**Computed values of band gaps for crystals of space group I4/mmm**

The table lists the band gaps of 9 crystals of space group I4/mmm, as calculated with PBEsol in GPAW 26.7.0. Prior to these calculations, all structures were relaxed using r2SCAN. Mean atomic masses are obtained from the formulas alone and were not calculated.

| crystal | band gap (eV) | mean atomic mass (u) |
|---|---|---|
| MgC2 | 1.66 | 16.11 |
| AlRe2 | 0.00 | 133.13 |
| BaC2 | 1.51 | 53.78 |
| CaC2 | 1.26 | 21.37 |
| Li3ICl2 | 4.51 | 36.44 |
| Ba2PbO4 | 1.41 | 77.98 |
| Ag2PdH2 | 0.00 | 64.84 |
| Sn | 0.00 | 118.71 |
| SrC2 | 1.60 | 37.21 |

No monotonic change of the band gap is observed down the group in the series MgC2 1.66 eV, CaC2 1.26 eV, SrC2 1.60 eV, BaC2 1.51 eV, in which only one element is changed. The mean atomic mass is mostly lower where the band gap is larger. Against this trend, the mean atomic mass of BaC2 (53.78 u) is higher than that of CaC2 (21.37 u), even though the band gap of BaC2 (1.51 eV) is larger than that of CaC2 (1.26 eV).